The following table gathers the transverse speed of sound and maximum zone-centre phonon frequency without LO shift of 10 crystals of space group P2/m. All values come from calculations with SevenNet-0, carried out in SevenNet 0.13.0.

| crystal | transverse speed of sound (km/s) | max. phonon at Γ, no LO shift (cm⁻¹) |
|---|---|---|
| ZrTaW2 | 1.1 | 201.6 |
| TaW3 | 1.6 | 155.9 |
| TaNbW2 | 1.7 | 197.3 |
| NbW2Mo | 1.7 | 209.2 |
| Mg2ZnCd3S6 | 2.3 | 304.6 |
| FeCo3 | 3.0 | 301.1 |
| MgPbB4C4 | 3.2 | 1089.9 |
| ZrHf3O8 | 3.3 | 732.5 |
| HfMo3N4 | 3.5 | 656.8 |
| Mg3CdO4 | 3.8 | 579.8 |

The maximum zone-centre phonon frequency without LO shift ranges from 155.9 cm⁻¹ for TaW3 up to 1089.9 cm⁻¹ for MgPbB4C4. The table suggests that the transverse speed of sound generally follows the maximum zone-centre phonon frequency without LO shift: crystals whose maximum zone-centre phonon frequency without LO shift is higher mostly have a transverse speed of sound that is higher too.

The tendency does not hold for MgPbB4C4 and Mg3CdO4. With a higher maximum zone-centre phonon frequency without LO shift (1089.9 cm⁻¹ against 579.8 cm⁻¹), MgPbB4C4 still has a lower transverse speed of sound (3.2 km/s against 3.8 km/s). The 4 crystals that contain tungsten have a mean maximum zone-centre phonon frequency without LO shift of 191.0 cm⁻¹, while the remaining ones average 610.8 cm⁻¹.